### Films with (11-20) faces: calculated net spin moment per atom, surface energy and mean nearest-neighbour distance

The net spin moment per atom, surface energy and mean nearest-neighbour distance given here for 10 films with (11-20) faces are results of PBEsol calculations run in the unnamed plane-wave code.

```
crystal           crystal structure   film  net moment per atom (μB)  surface energy (J/m²)  mean nearest-neighbour distance (Å)
Mn3Cd2Te5(11-20)                R3m  9.0 Å                       1.5                    0.3                               2.6832
EuAl2GaAs(11-20)               P3m1  8.5 Å                       1.4                    0.8                               2.6172
Co3Ni2Ru(11-20)                P3m1  3.8 Å                       1.1                    2.9                               2.3230
Fe2Si(11-20)                  P-3m1  7.8 Å                       0.9                    2.5                               2.3457
AlCo2(11-20)                  P-3m1  4.0 Å                       0.8                    2.3                               2.4001
NaCrS2(11-20)                  R-3m  3.5 Å                       0.8                    0.6                               2.3885
MnNiF6(11-20)                   R-3  4.9 Å                       0.6                    0.9                               1.7934
TiAlO3(11-20)                   R3c  5.0 Å                       0.2                    1.4                               1.8437
VTl2CS(11-20)                 P-6m2  5.2 Å                       0.2                    0.6                               2.3247
ZrCrCN(11-20)                  P3m1  7.6 Å                       0.1                    1.5                               1.9475
```

The values of net spin moment per atom span from 1.5 μB for Mn3Cd2Te5(11-20) down to 0.1 μB for ZrCrCN(11-20). In general, the net spin moment per atom is larger where the mean nearest-neighbour distance is larger. Compared with Co3Ni2Ru(11-20), AlCo2(11-20) goes against the tendency. Its mean nearest-neighbour distance is larger (2.4001 Å against 2.3230 Å), but its net spin moment per atom is smaller (0.8 μB against 1.1 μB). Co3Ni2Ru(11-20) and VTl2CS(11-20) have nearly the same mean nearest-neighbour distance (2.3230 Å and 2.3247 Å) but clearly different net spin moments per atom (1.1 μB and 0.2 μB).